The density of states near the Fermi level and work function of films with (001) faces as calculated

Listed here are the density of states near the Fermi level and work function of 17 films with (001) faces, each value calculated with PBE in SIESTA 5.4.2. The structures used here were relaxed beforehand with PBEsol.

<table>
<tr><th>crystal</th><th>crystal structure</th><th>film</th><th>DOS within 0.2 eV of the Fermi level (states/eV per atom)</th><th>work function (eV)</th></tr>
<tr><td>Sr2CrO4(001)</td><td>I4/mmm</td><td>6.3 Å</td><td>0.42</td><td>2.2</td></tr>
<tr><td>HfSi2(001)</td><td>Cmcm</td><td>5.5 Å</td><td>0.44</td><td>4.1</td></tr>
<tr><td>Hf2Ti3N5(001)</td><td>Immm</td><td>15.3 Å</td><td>0.50</td><td>2.9</td></tr>
<tr><td>MoSi2(001)</td><td>I4/mmm</td><td>15.6 Å</td><td>0.25</td><td>4.4</td></tr>
<tr><td>ScSi(001)</td><td>Cmcm</td><td>5.5 Å</td><td>1.06</td><td>3.3</td></tr>
<tr><td>MoP4(001)</td><td>C2/c</td><td>8.1 Å</td><td>0.36</td><td>4.8</td></tr>
<tr><td>Hf3S4(001)</td><td>C2/m</td><td>5.6 Å</td><td>0.35</td><td>3.6</td></tr>
<tr><td>ScSe(001)</td><td>rock salt</td><td>5.4 Å</td><td>0.50</td><td>3.2</td></tr>
<tr><td>Ag2Au3(001)</td><td>Immm</td><td>7.2 Å</td><td>0.27</td><td>4.1</td></tr>
<tr><td>NiB(001)</td><td>Cmcm</td><td>7.4 Å</td><td>0.33</td><td>5.0</td></tr>
<tr><td>TiSi(001)</td><td>Pnma</td><td>5.0 Å</td><td>1.21</td><td>4.1</td></tr>
<tr><td>LaTiO3(001)</td><td>Pnma</td><td>5.5 Å</td><td>0.54</td><td>2.2</td></tr>
<tr><td>W(001)</td><td>Pm-3n</td><td>8.2 Å</td><td>0.81</td><td>3.9</td></tr>
<tr><td>TaC(001)</td><td>rock salt</td><td>8.9 Å</td><td>0.30</td><td>3.3</td></tr>
<tr><td>Pd3B(001)</td><td>Pnma</td><td>7.2 Å</td><td>0.32</td><td>4.8</td></tr>
<tr><td>Pt(001)</td><td>fcc</td><td>13.7 Å</td><td>1.89</td><td>5.5</td></tr>
<tr><td>TiSi2(001)</td><td>Cmcm</td><td>7.1 Å</td><td>0.45</td><td>4.3</td></tr>
</table>

Sorting the crystals by work function does not bring their density of states near the Fermi level into any recognisable order. The density of states near the Fermi level of Pt(001), 1.89 states/eV per atom, is the highest in the table, and that of MoSi2(001), 0.25 states/eV per atom, is the lowest.